### Data for crystals of two elements: density of states near the Fermi level, basal-plane Drude plasma energy and formation energy

For 13 crystals of two elements, the density of states near the Fermi level, basal-plane Drude plasma energy and formation energy were calculated with PBEsol, using the unnamed plane-wave code. The values are given in the table below.

```
crystal  structure  DOS within 0.2 eV of the Fermi level (states/eV per atom)  basal-plane Drude plasma energy (eV)  formation energy (eV/atom)
Pd3Pt       I4/mmm                                                        2.0                                 6.931                       -0.02
PtRh3       I4/mmm                                                        1.5                                 9.141                       -0.02
YTe        WC type                                                        1.3                                 3.743                       -1.36
Nb2Ru       I4/mmm                                                        0.9                                 6.051                       -0.17
TaGe3       I4/mmm                                                        0.7                                 6.209                        0.18
TiW3        P4/mmm                                                        0.7                                 7.355                       -0.05
CsN2        I4/mmm                                                        0.6                                 2.991                       -0.23
TiS      NiAs type                                                        0.6                                 3.328                       -1.61
Zr3C2        P-3m1                                                        0.5                                 3.758                       -0.80
Hf2Si       I4/mcm                                                        0.4                                 2.801                       -0.80
NbW3        P4/mmm                                                        0.4                                 7.281                       -0.06
AlAg5        P-62m                                                        0.3                                 6.990                       -0.07
Na2F     CdI2 type                                                        0.2                                 4.659                       -1.71
```

Of the crystals listed, PtRh3 has the highest basal-plane Drude plasma energy, at 9.141 eV, and Hf2Si the lowest, at 2.801 eV. As a rule, the crystals with the higher formation energy are also those with the higher basal-plane Drude plasma energy. This does not hold for CsN2 and Na2F. The formation energy of CsN2 is higher (-0.23 eV/atom against -1.71 eV/atom), but its basal-plane Drude plasma energy is lower (2.991 eV against 4.659 eV).